A look at mean nearest-neighbour distance, minimum direct gap and effective hole mass across crystals that contain barium

This table lists mean nearest-neighbour distance, minimum direct gap and effective hole mass for 9 crystals that contain barium, all calculated with r2SCAN+rVV10 in the unnamed plane-wave code.

```
crystal      structure  mean nearest-neighbour distance (Å)  minimum direct gap (eV)  hole mass (mₑ)
BaHf2PbO6         Imm2                                 2.16                    4.358            1.16
BaSnS2          P2_1/c                                 2.70                    2.149            0.49
Ba2TaAsO6        Fm-3m                                 2.19                    2.555            0.32
Ba2SrTi3O9       P-3m1                                 2.14                    2.374            1.17
BaSrCa2Sb2O       I4mm                                 2.79                    0.938            0.25
Ba4Zr5SnO15       Cmmm                                 2.26                    3.501            0.88
BaHfAl2O6          R32                                 1.99                    3.819            1.05
BaCaTi2O6         P4mm                                 2.06                    2.717            1.40
BaGeO3             R32                                 2.05                    1.778            2.02
```

Crystals with a larger effective hole mass mostly have a smaller mean nearest-neighbour distance. One exception is Ba2SrTi3O9 against BaHfAl2O6: Ba2SrTi3O9 has the larger effective hole mass (1.17 mₑ versus 1.05 mₑ), but its mean nearest-neighbour distance is larger, 2.14 Å versus 1.99 Å. Of all the crystals listed, BaGeO3 comes out with the largest effective hole mass, 2.02 mₑ, while BaSrCa2Sb2O has the smallest, 0.25 mₑ.